Using PBE in GPAW 26.7.0, we obtain the mean nearest-neighbour distances of 7 crystals of space group P4/mmm that contain germanium. The table below lists the results. The column for mean atomic mass comes from the formula alone and not from the calculations.

| crystal | mean nearest-neighbour distance (Å) | mean atomic mass (u) |
|---|---|---|
| LaMn2Ge2C | 2.295 | 67.7 |
| Rb2Ge2H5Br | 2.351 | 40.1 |
| Ge2Sn2Te3Se | 3.024 | 105.6 |
| Cs2GePbCl6 | 2.937 | 75.8 |
| TiTaGe2 | 2.797 | 93.5 |
| Cs2GePbBr6 | 3.089 | 102.5 |
| Ni2SiGe | 2.521 | 54.5 |

Cs2GePbBr6 has the largest mean nearest-neighbour distance in the table, 3.089 Å, and LaMn2Ge2C has the smallest, 2.295 Å. In most cases, a crystal with a higher mean atomic mass also has a larger mean nearest-neighbour distance. LaMn2Ge2C and Rb2Ge2H5Br go against this tendency: LaMn2Ge2C has the higher mean atomic mass (67.7 u against 40.1 u), yet its mean nearest-neighbour distance is smaller (2.295 Å against 2.351 Å).